I calculated the density and volume per atom of 13 crystals of space group Cmmm that contain tungsten with SevenNet-l3i5, using SevenNet 0.13.0, and collect the results in the table below. The mean atomic mass column requires no calculation, as it is determined by the formula of each crystal.

```
crystal	density (g/cm³)	mean atomic mass (u)	volume per atom (Å³)
ReW	19.635	185	15.6
NbW3	16.064	161	16.7
TaV2W3	14.734	139	15.7
NbW	13.463	138	17.1
WMo3	12.246	118	16.0
VW	13.102	117	14.9
WSiGe	10.836	95	14.5
TaWSi4	9.268	80	14.2
IrWO4	10.466	73	11.6
Hf2VWO8	8.225	60	12.1
Zr2VWO8	6.064	45	12.4
V3WO8	5.835	39	11.0
Ti2VWO8	5.715	38	11.1
```

At 17.1 Å³, the volume per atom of NbW is the largest in the table. The smallest volume per atom, 11.0 Å³, belongs to V3WO8. As a rule, though not without exception, a crystal with a larger volume per atom also has a higher mean atomic mass here. An exception is NbW: its volume per atom of 17.1 Å³ is larger than that of ReW (15.6 Å³), but its mean atomic mass is lower, 138 u compared with 185 u. The comparison of Zr2VWO8 with IrWO4 runs against the tendency too: the volume per atom is larger for Zr2VWO8 (12.4 Å³) than for IrWO4 (11.6 Å³), but the mean atomic mass of Zr2VWO8 (45 u) is lower than the 73 u I calculate for IrWO4. The mean volume per atom is 11.6 Å³ among the 5 crystals that contain oxygen and 15.6 Å³ among those that do not.